This memo covers 6 crystals of four elements. Their mean nearest-neighbour distance and Young's modulus were calculated with VASP 6.6.1 using LDA, and the results are tabulated below.

| crystal | structure | mean nearest-neighbour distance (Å) | Young's modulus (GPa) |
|---|---|---|---|
| SrTi2PbO6 | Fm-3m | 2.0986 | 289 |
| MgZnSi2O6 | R3 | 1.8047 | 282 |
| TiCoNi2Si2 | Pmc2_1 | 2.2672 | 158 |
| Al3Ga3As5P | P3m1 | 2.4138 | 112 |
| Cs2NaAlF6 | Fm-3m | 2.1085 | 63 |
| Cs2SnPbI6 | P4/m | 3.2208 | 19 |

The largest mean nearest-neighbour distance belongs to Cs2SnPbI6 (3.2208 Å) and the smallest to MgZnSi2O6 (1.8047 Å). A larger mean nearest-neighbour distance tends to go with a lower Young's modulus, although not in every case. SrTi2PbO6 and MgZnSi2O6 are an exception: the mean nearest-neighbour distance of SrTi2PbO6 is larger (2.0986 Å against 1.8047 Å), but its Young's modulus of 289 GPa is higher than that of MgZnSi2O6 (282 GPa). SrTi2PbO6 and Cs2NaAlF6 are almost level on mean nearest-neighbour distance, at 2.0986 Å and 2.1085 Å, yet the Young's modulus is 289 GPa for the one and 63 GPa for the other.